## Calculated band gap, lattice parameter a and lattice parameter b for crystals of space group P2

Calculations with LDA in GPAW 26.7.0 gave the band gap, lattice parameter a and lattice parameter b of 6 crystals of space group P2, which are collected in the table.

| crystal | band gap (eV) | a (Å) | b (Å) |
|---|---|---|---|
| SiSnCO6 | 2.6 | 4.685 | 5.40 |
| Sc2TaNbO8 | 3.8 | 4.758 | 5.59 |
| AlSiGeO6 | 0.0 | 5.200 | 5.92 |
| HfTi2VO8 | 0.0 | 5.338 | 5.35 |
| SiGeSnO6 | 3.0 | 5.340 | 5.97 |
| SiSnPbO6 | 1.6 | 5.527 | 6.20 |

The lattice parameter a ranges from 4.685 Å for SiSnCO6 to 5.527 Å for SiSnPbO6. As a tendency, the crystals whose lattice parameter a is larger also show a larger lattice parameter b. HfTi2VO8 and Sc2TaNbO8 do not follow the tendency. The lattice parameter a is 5.338 Å for HfTi2VO8 and 4.758 Å for Sc2TaNbO8, so larger for HfTi2VO8, while the lattice parameter b of HfTi2VO8 (5.35 Å) is smaller than that of Sc2TaNbO8 (5.59 Å). The calculations do not establish that every one of these crystals can be produced. Some of them exist only on paper.